**Elastic constant C33 and volume per atom of crystals that contain iron**

The elastic constant C33 and volume per atom given here for 8 crystals that contain iron are calculated values (PBEsol, the unnamed code).

<table>
<tr><th>crystal</th><th>C33 (GPa)</th><th>volume per atom (Å³)</th></tr>
<tr><td>Ba2Fe2Se2OF2 (I4/mmm)</td><td>78</td><td>18.30</td></tr>
<tr><td>La4FeRu3Si4 (I-42m)</td><td>81</td><td>20.39</td></tr>
<tr><td>Fe6Si2B (P-62m)</td><td>260</td><td>10.38</td></tr>
<tr><td>La2InFeO6 (R-3)</td><td>227</td><td>12.95</td></tr>
<tr><td>FeCoNi (P3m1)</td><td>395</td><td>10.65</td></tr>
<tr><td>V2AlFe3 (P4/mmm)</td><td>378</td><td>11.34</td></tr>
<tr><td>LaFe2As2 (I4/mmm)</td><td>102</td><td>16.67</td></tr>
<tr><td>FeNi2 (I4/mmm)</td><td>319</td><td>10.63</td></tr>
</table>

With some exceptions, the crystals with a larger volume per atom are those with a lower elastic constant C33. FeCoNi and Fe6Si2B do not follow this trend. FeCoNi has the larger volume per atom (10.65 Å³ against 10.38 Å³), but its elastic constant C33 is higher (395 GPa against 260 GPa). A mean volume per atom of 16.67 Å³ is found for the 3 crystals that contain lanthanum, and one of 12.26 Å³ for the rest. With 20.39 Å³, the volume per atom of La4FeRu3Si4 is the largest in the set. With 10.38 Å³, that of Fe6Si2B is the smallest. These results do not show that every listed crystal can be prepared. Some of the structures are hypothetical.